Calculated values of minimum direct gaps for 13 crystals that contain rubidium are collected in the table. The calculations used HSE06+D3(BJ) in VASP 6.6.1. All structures come from an earlier relaxation with PBEsol, a different method. The mean atomic mass needs no calculation of the crystal, since the formula fixes it.

| crystal | minimum direct gap (eV) | mean atomic mass (u) |
|---|---|---|
| RbAgCl2 (P-3m1) | 4.18 | 66.06 |
| RbCl (rock salt) | 6.38 | 60.46 |
| Cs3Rb5O4 (R3m) | 1.54 | 74.17 |
| RbCuO (I4/mmm) | 2.84 | 55.00 |
| Cs3Rb2I3Br2 (I4/mmm) | 4.81 | 111.02 |
| RbAu (CsCl type) | 1.67 | 141.22 |
| RbAgS (P4/nmm) | 1.77 | 75.13 |
| RbAgI2 (P-3m1) | 3.50 | 111.78 |
| Rb2CuSbCl6 (P-3m1) | 3.48 | 56.89 |
| RbNaS (P4/nmm) | 3.57 | 46.84 |
| Cs3Rb5O4 (Cm) | 1.48 | 74.17 |
| RbAgBr2 (P-3m1) | 3.68 | 88.29 |
| RbLiS (P4/nmm) | 4.11 | 41.49 |

The mean atomic mass does not follow the minimum direct gap in any clear way across these crystals. Replacing one element by the next heavier member of its group, as in RbAgCl2 4.18 eV, RbAgBr2 3.68 eV, RbAgI2 3.50 eV, lowers the minimum direct gap at every step. RbCl shows the largest minimum direct gap here (6.38 eV), Cs3Rb5O4 (Cm) the smallest (1.48 eV).